**Sheets that contain tin: mean nearest-neighbour distance, energy above the bulk and band gap**

The table lists mean nearest-neighbour distance, energy above the bulk and band gap for 9 sheets that contain tin. All values were calculated with r2SCAN+D3(BJ)-ATM in the unnamed code.

```
crystal	form	mean nearest-neighbour distance (Å)	energy above the bulk (J/m²)	band gap (eV)
CuSnO2	single layer	2.00	0.26	0.0
Sn2O3	single layer	2.07	0.29	2.4
NbSnS4	2 layers	2.47	0.28	0.0
TiSnSe2S2	2 layers	2.51	0.27	0.0
ZrHfSn2S8	2 layers	2.54	0.25	1.6
SnS2	5 layers	2.57	0.24	1.9
Sn2SeS3	3 layers	2.59	0.23	1.2
Sn4Se5S3	3 layers	2.64	0.26	1.1
Sn4Se7S	single layer	2.67	0.24	1.1
```

Sn2O3 has the highest energy above the bulk in the table, 0.29 J/m². The lowest energy above the bulk belongs to Sn2SeS3, with 0.23 J/m². A higher energy above the bulk mostly goes with a smaller mean nearest-neighbour distance. Compare NbSnS4 and CuSnO2. For NbSnS4, the energy above the bulk is 0.28 J/m², for CuSnO2 it is 0.26 J/m². So the energy above the bulk of NbSnS4 is higher. But the mean nearest-neighbour distance of NbSnS4, 2.47 Å, is larger than that of CuSnO2, 2.00 Å.